Crystals of space group Pmm2 compared by volume per atom and density

This table covers 14 crystals of space group Pmm2. Its columns give the volume per atom and density, computed with MACE-MPA-0 using MACE. One column is different. The mean atomic mass comes from the formula, not from the calculations.

\begin{tabular}{lrrr}
\hline
crystal & volume per atom (Å³) & mean atomic mass (u) & density (g/cm³) \\
\hline
GeBi2Te2Se2 & 32.1 & 129.10 & 6.684 \\
HgSnTeSe & 30.9 & 131.47 & 7.063 \\
AlIn3As4 & 27.9 & 83.89 & 4.985 \\
Zr4Hf3Pb & 23.1 & 138.45 & 9.933 \\
Al2InP3 & 22.5 & 43.62 & 3.213 \\
Mn4TeSe3 & 21.0 & 73.03 & 5.784 \\
Ga3InSbN3 & 16.0 & 60.97 & 6.327 \\
Nb4Zn3Al6Si3 & 15.0 & 50.87 & 5.648 \\
ZrNbPb2O6 & 14.8 & 69.45 & 7.783 \\
KLaHfTiO6 & 13.3 & 50.04 & 6.235 \\
Al8Co3Cu3Pt2 & 12.8 & 60.84 & 7.875 \\
ZrWC2 & 11.6 & 74.77 & 10.662 \\
Na2MgGeO4 & 10.9 & 25.86 & 3.953 \\
FeCoNi2B4 & 7.9 & 34.43 & 7.260 \\
\hline
\end{tabular}

Now compare the mean atomic mass with the volume per atom. Crystals whose mean atomic mass is higher mostly have a larger volume per atom too. This is a tendency, not a strict rule. Not every pair follows this. For ZrWC2, the mean atomic mass is 74.77 u, above the 43.62 u of Al2InP3. But the volume per atom of ZrWC2 is 11.6 Å³, which is smaller than the 22.5 Å³ of Al2InP3.